Listed here are 15 films that contain nickel together with their mean nearest-neighbour distance and surface energy, each obtained from a PET-OMat-S calculation in UPET.

| crystal | crystal structure | film | mean nearest-neighbour distance (Å) | surface energy (J/m²) |
|---|---|---|---|---|
| Mg2ZnNiSn2(11-20) | R3m | 6.5 Å | 2.62 | 0.80 |
| AlGaNiPd(110) | P4mm | 8.3 Å | 2.50 | 1.09 |
| Y2Ni2BiSb(11-20) | R3m | 9.1 Å | 2.66 | 1.12 |
| Zn2NiCu(110) | Pmmm | 10.4 Å | 2.53 | 1.22 |
| Ni3Sn(0001) | P6_3/mmc | 4.2 Å | 2.51 | 1.33 |
| YAlNi(10-10) | P-62m | 12.1 Å | 2.63 | 1.39 |
| Al5Ni2Cu3(010) | Cm | 4.0 Å | 2.42 | 1.46 |
| Ni2Cu5(100) | C2/m | 8.2 Å | 2.47 | 1.86 |
| NbAlNi2(110) | Heusler | 8.4 Å | 2.50 | 1.89 |
| Ni3Pd2(100) | C2/m | 7.4 Å | 2.50 | 1.90 |
| Fe2CoNi(110) | P4/mmm | 6.2 Å | 2.42 | 2.06 |
| FeNi3(100) | Pmmn | 6.0 Å | 2.47 | 2.08 |
| Ti2NiPtSi2(100) | Pmn2_1 | 3.7 Å | 2.43 | 2.15 |
| VNi3(100) | I4/mmm | 3.5 Å | 2.38 | 2.62 |
| CoNiB(010) | Ima2 | 9.8 Å | 2.03 | 2.88 |

Crystals with a larger mean nearest-neighbour distance mostly have a lower surface energy. For YAlNi(10-10) (mean nearest-neighbour distance 2.63 Å, surface energy 1.39 J/m²) and AlGaNiPd(110) (mean nearest-neighbour distance 2.50 Å, surface energy 1.09 J/m²), the tendency fails: the larger mean nearest-neighbour distance belongs to YAlNi(10-10), yet its surface energy is higher. Of all entries, Mg2ZnNiSn2(11-20) has the lowest surface energy at 0.80 J/m², and CoNiB(010) the highest at 2.88 J/m².